We calculated the effective electron mass, minimum direct gap and effective hole mass of 7 crystals of space group P1 with PBE as implemented in CP2K 2026.2, and the table that follows reports the values obtained. The crystal structures were taken from an earlier relaxation with PBEsol.

```
crystal,electron mass (mₑ),minimum direct gap (eV),hole mass (mₑ)
Al2Ga3InAs4P2,0.082,1.0,0.171
Mg4Si2GeSnN8,0.298,3.2,1.818
Mg4ZrSi2SnN8,0.350,3.0,2.309
ScInSiGeO7,0.440,3.4,2.159
SiGe2CN4O2,0.594,3.9,1.617
K2Li8NbSbO10,0.864,3.7,2.554
HfSiCO6,1.808,4.8,2.845
```

Of all the crystals listed, HfSiCO6 shows the largest effective electron mass (1.808 mₑ) and Al2Ga3InAs4P2 the smallest (0.082 mₑ). Crystals with a larger minimum direct gap tend to have a larger effective electron mass as well, although the trend is not strict.

An exception to the trend appears when Mg4Si2GeSnN8 is compared with Mg4ZrSi2SnN8. The minimum direct gap of Mg4Si2GeSnN8, 3.2 eV, is larger than that of Mg4ZrSi2SnN8, 3.0 eV, and still its effective electron mass is smaller, 0.298 mₑ against 0.350 mₑ. The mean effective electron mass amounts to 0.926 mₑ among the 4 crystals that contain oxygen and to 0.243 mₑ among the remaining ones.